Films that contain vanadium and their calculated surface energy and mean nearest-neighbour distance

Calculations with PET-OMat-S in UPET supply the surface energy and mean nearest-neighbour distance of the 8 films that contain vanadium shown below.

| crystal | crystal structure | film | surface energy (J/m²) | mean nearest-neighbour distance (Å) |
|---|---|---|---|---|
| TiVNiGe(100) | Pmn2_1 | 4.2 Å | 1.665 | 2.4019 |
| VAlFe2(110) | Heusler | 6.0 Å | 2.753 | 2.4391 |
| NbVCN(11-20) | P3m1 | 7.3 Å | 2.553 | 2.0271 |
| TiVC2(10-10) | R-3m | 3.5 Å | 2.775 | 1.9890 |
| Nb2VSi6(001) | C222 | 19.5 Å | 1.859 | 2.5318 |
| VO2(100) | P4_2/mnm | 11.3 Å | 1.028 | 1.8780 |
| VCoSi(010) | Pnma | 3.5 Å | 2.462 | 2.2338 |
| VN(11-20) | WC type | 5.5 Å | 3.024 | 1.9578 |

The values of surface energy lie between 1.028 J/m², found for VO2(100), and 3.024 J/m², found for VN(11-20). The values of the mean nearest-neighbour distance and those of the surface energy vary independently of one another, as far as this table shows.